# Calculated density and mean nearest-neighbour distance, crystals of space group P6_3/mmc that contain carbon

The table lists density and mean nearest-neighbour distance for 9 crystals of space group P6_3/mmc that contain carbon. We compute all values with MACE-MPA-0 in MACE.

```
crystal   density (g/cm³)  mean nearest-neighbour distance (Å)
Ta3CN2              14.71                                 2.23
Hf3AlC2             10.62                                 2.38
Ta4Al3C6             9.97                                 2.09
Zr2RuC               7.81                                 2.43
Hf2Al3C4             7.54                                 2.10
Zr2SnC               7.25                                 2.51
V2InC                7.05                                 2.26
V2GaC                6.37                                 2.19
Sc3GeC2              4.16                                 2.38
```

The mean nearest-neighbour distance does not follow the density in any clear way here. Zr2SnC has the largest mean nearest-neighbour distance in the table, at 2.51 Å, and Ta4Al3C6 the smallest, at 2.09 Å.